Calculated mean nearest-neighbour distance and density of crystals that contain praseodymium

For 9 crystals that contain praseodymium, the mean nearest-neighbour distance and density were calculated with MACE-MPA-0 using MACE, and the results are given below. Values of mean atomic mass follow from each formula and are not outputs of the calculations.

```
crystal             mean nearest-neighbour distance (Å)  density (g/cm³)  mean atomic mass (u)
PrSbTe (P4/nmm)                                  3.1919            7.032                   130
PrP (rock salt)                                  2.9736            5.428                    86
Pr2O3 (P-3m1)                                    2.4192            6.824                    66
PrYAl4 (F-43m)                                   2.9797            4.408                    56
Pr2ZrCoO6 (Fm-3m)                                2.1522            6.728                    53
Pr2MgSnO6 (P4/mmm)                               2.1311            6.710                    52
PrTiSO2 (P4/mmm)                                 2.2306            5.559                    51
PrAlO3 (R-3c)                                    2.0223            6.525                    43
PrH3O3 (P6_3/m)                                  1.1994            4.492                    27
```

The mean nearest-neighbour distance generally follows the mean atomic mass: a higher mean atomic mass mostly comes with a larger mean nearest-neighbour distance. Against this tendency, PrP combines a higher mean atomic mass than PrYAl4 (86 u against 56 u) with a mean nearest-neighbour distance that is smaller (2.9736 Å against 2.9797 Å). The largest mean nearest-neighbour distance in the table belongs to PrSbTe (3.1919 Å), the smallest to PrH3O3 (1.1994 Å).